**Work function and density of states near the Fermi level across films that contain silver**

The table lists work function and density of states near the Fermi level for 7 films that contain silver. All values were calculated with PBEsol in SIESTA. All crystal structures had been relaxed with PBE before these calculations.

```
crystal           crystal structure    film  work function (eV)  DOS within 0.2 eV of the Fermi level (states/eV per atom)
AlCoAg(11-20)                  P3m1   5.6 Å               4.031                                                      0.964
GaAg2Sn(11-20)                P-6m2   4.8 Å               4.291                                                      0.439
AgAu(110)                    P4/mmm   4.1 Å               4.756                                                      0.327
Hf2Ag(100)                   I4/mmm   4.8 Å               3.302                                                      1.292
Al2CuAg(11-20)                  R3m   5.8 Å               4.111                                                      0.369
CuAgSn(001)                  I4/mmm  12.8 Å               4.283                                                      0.345
Al3Cu4AgPt2(010)                 Cm   6.3 Å               4.440                                                      0.432
```

Work function and density of states near the Fermi level run in opposite directions, as a rule. A larger work function mostly comes with a lower density of states near the Fermi level. One exception is GaAg2Sn(11-20). Its work function is larger than that of Al2CuAg(11-20), 4.291 eV against 4.111 eV. Yet its density of states near the Fermi level is higher, 0.439 states/eV per atom against 0.369 states/eV per atom. No crystal in the table exceeds Hf2Ag(100) in density of states near the Fermi level, at 1.292 states/eV per atom. None falls below AgAu(110), at 0.327 states/eV per atom.